## Computed values of minimum direct gap, lattice parameter a and density for crystals with the fluorite structure

For 10 crystals with the fluorite structure, the minimum direct gap, lattice parameter a and density were calculated with PBE, using the unnamed plane-wave code, and the results are collected in the following table. It should be kept in mind that the mean atomic mass depends only on the formula and is not a computed result.

| crystal | minimum direct gap (eV) | a (Å) | mean atomic mass (u) | density (g/cm³) |
|---|---|---|---|---|
| TeO2 | 2.38 | 5.38 | 53.2 | 6.79 |
| CdF2 | 3.47 | 5.48 | 50.1 | 6.07 |
| SrF2 | 6.89 | 5.86 | 41.9 | 4.15 |
| ZrO2 | 3.75 | 5.12 | 41.1 | 6.11 |
| CaF2 | 7.39 | 5.51 | 26.0 | 3.10 |
| CeO2 | 1.97 | 5.46 | 57.4 | 7.00 |
| PbF2 | 4.56 | 6.00 | 81.7 | 7.54 |
| HfO2 | 3.75 | 5.10 | 70.2 | 10.55 |
| BaF2 | 6.81 | 6.25 | 58.4 | 4.78 |
| SrCl2 | 5.52 | 7.04 | 52.8 | 3.02 |

The minimum direct gap ranges from 1.97 eV for CeO2 to 7.39 eV for CaF2. Crystals with a higher density are generally found to have a smaller minimum direct gap, although the trend is not followed in every case. If PbF2 is compared with CdF2, the tendency is seen to be reversed. The density of PbF2 (7.54 g/cm³) is higher than that of CdF2 (6.07 g/cm³), whereas its minimum direct gap (4.56 eV) is larger than that of CdF2 (3.47 eV). Another case of this kind is found when HfO2 is compared with TeO2. The higher density belongs to HfO2 (10.55 g/cm³ versus 6.79 g/cm³), but a minimum direct gap of 3.75 eV is obtained for it, which is larger than the 2.38 eV of TeO2. The series CaF2 7.39 eV, SrF2 6.89 eV, BaF2 6.81 eV may be considered. A single element is replaced by the next one down its group each time, and the minimum direct gap is found to decrease at every step.